For 9 crystals of space group Fmm2 we ran PET-MAD-S 1.6 calculations in UPET. The table shows the resulting Young's modulus, transverse speed of sound and bulk modulus.

| crystal | Young's modulus (GPa) | transverse speed of sound (km/s) | bulk modulus (GPa) |
|---|---|---|---|
| ScAl3Ga4P8 | 91.8 | 3.3 | 77.87 |
| Ta2W2Mo | 216.6 | 2.2 | 181.95 |
| Ta2W2C3N | 449.1 | 3.5 | 280.65 |
| Zn3CdTe2Se2 | 58.8 | 2.0 | 49.41 |
| Si9Ge2Sn | 100.1 | 3.5 | 73.54 |
| Ga2In2SbP3 | 88.3 | 2.7 | 62.87 |
| Cu12SiGeSn2 | 116.2 | 2.2 | 120.02 |
| Al2GaBN4 | 316.1 | 5.5 | 221.33 |
| Al3InSb2P2 | 80.4 | 2.8 | 60.65 |

On the whole, a higher Young's modulus goes with a higher bulk modulus in this table. Expect some exceptions. An example that breaks the pattern: Si9Ge2Sn (Young's modulus 100.1 GPa, bulk modulus 73.54 GPa) and ScAl3Ga4P8 (Young's modulus 91.8 GPa, bulk modulus 77.87 GPa). Although the Young's modulus of Si9Ge2Sn is higher, its bulk modulus is lower. Whether all of these crystals can be made is not something these calculations answer. Some of them exist only on paper so far.